Crystals that contain zinc: calculated minimum direct gaps

For 18 crystals that contain zinc I computed the minimum direct gaps with HSE06@PBE. The calculations were carried out in GPAW, and the table summarizes the results. For the geometries, I used structures relaxed beforehand with a different method, PBE. The mean atomic mass column requires no calculation, as it is determined by the formula of each crystal.

```json
[
  {"crystal": "ZnBe3O4", "structure": "I-42m", "mean atomic mass (u)": 20, "minimum direct gap (eV)": 6.17},
  {"crystal": "Mg3ZnO4", "structure": "P3m1", "mean atomic mass (u)": 25, "minimum direct gap (eV)": 3.83},
  {"crystal": "ZnSiO3", "structure": "R32", "mean atomic mass (u)": 28, "minimum direct gap (eV)": 5.38},
  {"crystal": "NaZnHCl2", "structure": "Pmmm", "mean atomic mass (u)": 32, "minimum direct gap (eV)": 4.65},
  {"crystal": "LiZnP", "structure": "half-Heusler", "mean atomic mass (u)": 34, "minimum direct gap (eV)": 2.40},
  {"crystal": "Zn3As2O8", "structure": "C2/c", "mean atomic mass (u)": 36, "minimum direct gap (eV)": 4.17},
  {"crystal": "Li2ZnCdP2", "structure": "P-4m2", "mean atomic mass (u)": 42, "minimum direct gap (eV)": 1.73},
  {"crystal": "HfZn4Si2GeN8", "structure": "P1", "mean atomic mass (u)": 43, "minimum direct gap (eV)": 4.09},
  {"crystal": "ZnS", "structure": "P6_3mc", "mean atomic mass (u)": 49, "minimum direct gap (eV)": 3.17},
  {"crystal": "MgZn2Cd3O6", "structure": "P3m1", "mean atomic mass (u)": 49, "minimum direct gap (eV)": 1.40},
  {"crystal": "Zn2SnO3", "structure": "P6_3mc", "mean atomic mass (u)": 50, "minimum direct gap (eV)": 1.40},
  {"crystal": "Zn5CdS6", "structure": "P3m1", "mean atomic mass (u)": 53, "minimum direct gap (eV)": 2.53},
  {"crystal": "Zn3CdS4", "structure": "Amm2", "mean atomic mass (u)": 55, "minimum direct gap (eV)": 2.64},
  {"crystal": "BaZnPF", "structure": "P4/nmm", "mean atomic mass (u)": 63, "minimum direct gap (eV)": 1.18},
  {"crystal": "Mg2ZnTe2S", "structure": "P3m1", "mean atomic mass (u)": 67, "minimum direct gap (eV)": 1.29},
  {"crystal": "ZnCdSe2", "structure": "Pmn2_1", "mean atomic mass (u)": 84, "minimum direct gap (eV)": 1.54},
  {"crystal": "BaZnSe2", "structure": "P3m1", "mean atomic mass (u)": 90, "minimum direct gap (eV)": 1.74},
  {"crystal": "MgZn3Te4", "structure": "Cm", "mean atomic mass (u)": 91, "minimum direct gap (eV)": 1.97}
]
```

The mean atomic mass and the minimum direct gap broadly run against each other in this table. A higher mean atomic mass usually comes with a smaller minimum direct gap. The trend breaks down for Zn3CdS4 relative to Li2ZnCdP2. Its mean atomic mass is higher, at 55 u against 42 u, but its minimum direct gap is larger, at 2.64 eV against 1.73 eV. Of the crystals in the table, ZnBe3O4 has the largest minimum direct gap, 6.17 eV, and BaZnPF has the smallest, 1.18 eV.